Density and mean nearest-neighbour distance across crystals that contain tin

For 9 crystals that contain tin I calculated the density and mean nearest-neighbour distance with BEEF-vdW, using VASP, and collected the results in the table below. Keep in mind that the mean atomic mass comes from the formula, not from the calculations.

```
crystal	density (g/cm³)	mean atomic mass (u)	mean nearest-neighbour distance (Å)
RhSn (P2_13)	10.30	110.8	2.732
Cu2ZnSnS4 (I-42m)	4.37	54.9	2.363
Cu2HgSnTeSeS2 (Cm)	5.77	89.6	2.475
Hg2GeSnAsP3 (P1)	6.06	95.0	2.473
ZnCuAgSnS4 (I-4)	4.47	60.5	2.394
FeRu5Sn6 (C2/m)	8.75	106.1	2.699
Cu2ZnSnS4 (I-4)	4.37	54.9	2.365
ZrSnO4 (Pmmn)	6.36	45.7	2.060
Hg2GeSnAs2P2 (C2)	6.19	100.5	2.501
```

Looking down the columns, crystals with a higher mean atomic mass usually also show a larger mean nearest-neighbour distance. Hg2GeSnAsP3 and Cu2HgSnTeSeS2 go against the trend. The mean atomic mass is higher for Hg2GeSnAsP3 (95.0 u versus 89.6 u), but the mean nearest-neighbour distance of Hg2GeSnAsP3 (2.473 Å) is smaller than that of Cu2HgSnTeSeS2 (2.475 Å). The mean nearest-neighbour distance ranges from 2.060 Å for ZrSnO4 up to 2.732 Å for RhSn.